### Minimum direct gap and formation energy of crystals of space group Ia-3

Below you'll find minimum direct gap and formation energy of 6 crystals of space group Ia-3, as calculated with r2SCAN in VASP 6.6.1.

\begin{tabular}{lrr}
\hline
crystal & minimum direct gap (eV) & formation energy (eV/atom) \\
\hline
Cd3P2 & 0.48 & -0.1200 \\
Zn3P2 & 0.63 & -0.2430 \\
Be3P2 & 1.23 & -0.3018 \\
Mg3P2 & 1.97 & -0.8215 \\
La2O3 & 4.07 & -3.7574 \\
Y2O3 & 4.70 & -3.9403 \\
\hline
\end{tabular}

The largest minimum direct gap in the table belongs to Y2O3 at 4.70 eV, and the smallest to Cd3P2 at 0.48 eV. If you order the table by minimum direct gap, you get the order by formation energy turned upside down, with no exceptions.